### A survey of mean nearest-neighbour distance and band gap in crystals of space group Cmcm that contain oxygen

The table below lists the mean nearest-neighbour distance and band gap of 6 crystals of space group Cmcm that contain oxygen, all calculated with r2SCAN in VASP 6.6.1.

| crystal | mean nearest-neighbour distance (Å) | band gap (eV) |
|---|---|---|
| BaWO4 | 2.018 | 2.5 |
| CaTiO3 | 2.044 | 2.6 |
| NaNbO3 | 2.073 | 2.2 |
| CaRuO3 | 2.059 | 0.0 |
| PbZrO3 | 2.192 | 2.5 |
| FePO4 | 1.596 | 0.5 |

Knowing the band gap of a crystal here tells us little about its mean nearest-neighbour distance, since the two do not appear to be related in any clear way. The band gap spans a range from 0.0 eV for CaRuO3 to 2.6 eV for CaTiO3.